# Record of maximum gap near the Fermi level, maximum shift of a host atom and defect formation energy for lithium interstitials

Calculated values of maximum gap near the Fermi level, maximum shift of a host atom and defect formation energy for 9 lithium interstitials are given below. All runs used PBEsol in VASP 6.6.1.

| crystal | crystal structure | defect | max. gap near the Fermi level (eV) | max. shift of a host atom (Å) | defect formation energy (eV) |
|---|---|---|---|---|---|
| AlIn4AsP4 | R3m | Li interstitial, cell of 31 atoms | 0.6 | 0.1 | 0.03 |
| GaCuO2 | P6_3/mmc | Li interstitial, cell of 33 atoms | 0.7 | 0.3 | 0.69 |
| AlInAsP | Pmm2 | Li interstitial, cell of 33 atoms | 1.0 | 0.1 | 0.21 |
| PbTiO3 | P4mm | Li interstitial, cell of 31 atoms | 1.9 | 0.8 | −0.11 |
| SrCaTi2O6 | I-42m | Li interstitial, cell of 41 atoms | 2.3 | 0.5 | 0.80 |
| Ge2SiN4 | Cc | Li interstitial, cell of 29 atoms | 2.5 | 0.2 | 2.80 |
| Sr2TaAlO6 | Fm-3m | Li interstitial, cell of 41 atoms | 3.6 | 0.3 | 2.61 |
| ZrHfO4 | P-4m2 | Li interstitial, cell of 25 atoms | 3.8 | 0.3 | 1.71 |
| NaCl | rock salt | Li interstitial, cell of 33 atoms | 4.9 | 0.4 | 1.71 |

At the top of the range for maximum gap near the Fermi level stood the Li interstitial in NaCl with 4.9 eV, and at the bottom stood the Li interstitial in AlIn4AsP4 with 0.6 eV. Crystals with a larger maximum gap near the Fermi level mostly had a higher defect formation energy as well. One case ran the other way: the Li interstitial in NaCl, with the larger maximum gap near the Fermi level (4.9 eV against 2.5 eV for the Li interstitial in Ge2SiN4), had a defect formation energy of 1.71 eV, lower than the 2.80 eV of the Li interstitial in Ge2SiN4.

Energies of the neutral defects were referenced to the pure elements, with which atoms were exchanged.